# Crystals of the CdI2 type: Fermi velocity and lattice parameter c

In this table, 12 crystals of the CdI2 type appear with their Fermi velocity and lattice parameter c. None of the numbers were measured. All were calculated with PBEsol in VASP 6.6.1.

```
crystal  mean Fermi velocity (×10⁵ m/s)  c (Å)
Al2Mo                               4.3   2.69
TaMo2                               7.6   2.77
W2C                                 6.9   4.64
IrTe2                               6.0   5.33
PtBi2                               8.7   5.54
VCr2                                3.6   5.66
Na2F                                8.2   5.89
MnFe2                               3.1   5.96
VCo2                                2.7   6.08
Sn2O                                9.2   6.34
HfTe2                               5.2   6.61
Hg2F                               10.1   7.11
```

The largest lattice parameter c in the table belongs to Hg2F, at 7.11 Å, and the smallest to Al2Mo, at 2.69 Å. In this table, Fermi velocity and lattice parameter c show no clear relation.